# Band gap and mean nearest-neighbour distance of crystals that contain aluminium

We look at 9 crystals that contain aluminium. The table gives their band gap and mean nearest-neighbour distance. The values were calculated in VASP with HSE06. The mean atomic mass needs no calculation of the crystal. The formula is enough.

```
crystal        structure  band gap (eV)  mean atomic mass (u)  mean nearest-neighbour distance (Å)
AlAgTe2             P3m1            0.5                  97.5                                2.758
TaAl3             I4/mmm            0.0                  65.5                                2.708
Al4GaSb2As3        I-4m2            1.4                  64.6                                2.527
AlCuHg2Se4           I-4            0.9                 100.9                                2.480
Mg2AlAgSe4         I-42m            2.9                  62.4                                2.474
Al5InAs6            P3m1            1.8                  58.3                                2.473
ZnAlAsSe             R3m            2.4                  61.6                                2.439
AlGa3Te2Se2S2         P1            2.8                  71.3                                2.384
MgAlGaO4            Imma            5.8                  26.4                                1.935
```

As a rule, the mean nearest-neighbour distance is smaller in the crystals whose band gap is larger. The rule is not strict. Mg2AlAgSe4 has a larger band gap than ZnAlAsSe (2.9 eV against 2.4 eV). Yet its mean nearest-neighbour distance is larger: 2.474 Å against 2.439 Å. The mean nearest-neighbour distance ranges from 1.935 Å for MgAlGaO4 to 2.758 Å for AlAgTe2.